### Computed Poisson's ratio and density for crystals of three elements

In a series of VASP 6.6.1 calculations with PBE+D3(BJ), the Poisson's ratio and density were determined for 6 crystals of three elements, and the table summarizes the outcome.

| crystal | structure | Poisson's ratio | density (g/cm³) |
|---|---|---|---|
| WTeS | P6_3mc | 0.182 | 9.318 |
| HfSeS | P3m1 | 0.211 | 7.010 |
| ReSnS4 | P-6m2 | 0.383 | 6.109 |
| Y2Te2S | R-3m | 0.218 | 5.351 |
| Ga4TeSe3 | P3m1 | 0.234 | 5.193 |
| Ga3InS4 | P3m1 | 0.237 | 4.152 |

Of all the crystals listed, WTeS shows the highest density (9.318 g/cm³) and Ga3InS4 the lowest (4.152 g/cm³). As a rule, though not without exceptions, the crystals with a higher Poisson's ratio are those with a lower density. An exception to the trend appears when ReSnS4 is compared with Ga4TeSe3. The Poisson's ratio of ReSnS4, 0.383, is higher than that of Ga4TeSe3, 0.234, and still its density is higher, 6.109 g/cm³ against 5.193 g/cm³.